Point defects in crystals that contain magnesium: defect formation energy and maximum shift of a host atom

Below are defect formation energy and maximum shift of a host atom for 7 point defects in crystals that contain magnesium. They come from calculations with PET-MAD-S 1.6+D3(BJ), carried out in UPET 0.3.1.

```
crystal,crystal structure,defect,defect formation energy (eV),max. shift of a host atom (Å)
MgMoH2O5,P-1,"Mg vacancy, cell of 35 atoms",9.111,2.410
MgGaInTe4,I-4,"In-on-Ga antisite, cell of 35 atoms",-0.076,0.150
MgZn6Te7,R3m,"Te interstitial, cell of 43 atoms",1.881,1.069
Mg2ZrTiS6,R3,"Mg vacancy (site 2 of 2), cell of 39 atoms",5.130,0.206
Mg2Zn3S5,R3m,"Mg-on-Zn antisite (site 3 of 3), cell of 30 atoms",-1.323,0.077
Mg3Zn2S5,I4/mmm,"S vacancy (next to 4 Mg and 2 Zn), cell of 49 atoms",3.242,0.242
MgSc2S4,spinel,"S vacancy, cell of 27 atoms",4.947,0.408
```

The defect formation energy is highest for the Mg vacancy in MgMoH2O5, with 9.111 eV, and lowest for the Mg-on-Zn antisite in Mg2Zn3S5, with -1.323 eV. There is a tendency for defect formation energy and maximum shift of a host atom to go up together, with some exceptions. For the Mg vacancy in Mg2ZrTiS6 and the Te interstitial in MgZn6Te7 the order is different: the Mg vacancy in Mg2ZrTiS6 has the higher defect formation energy (5.130 eV versus 1.881 eV), while its maximum shift of a host atom (0.206 Å) is smaller than that of the Te interstitial in MgZn6Te7 (1.069 Å). The mean defect formation energy is 1.267 eV for the 3 crystals that contain zinc and 4.778 eV for the rest.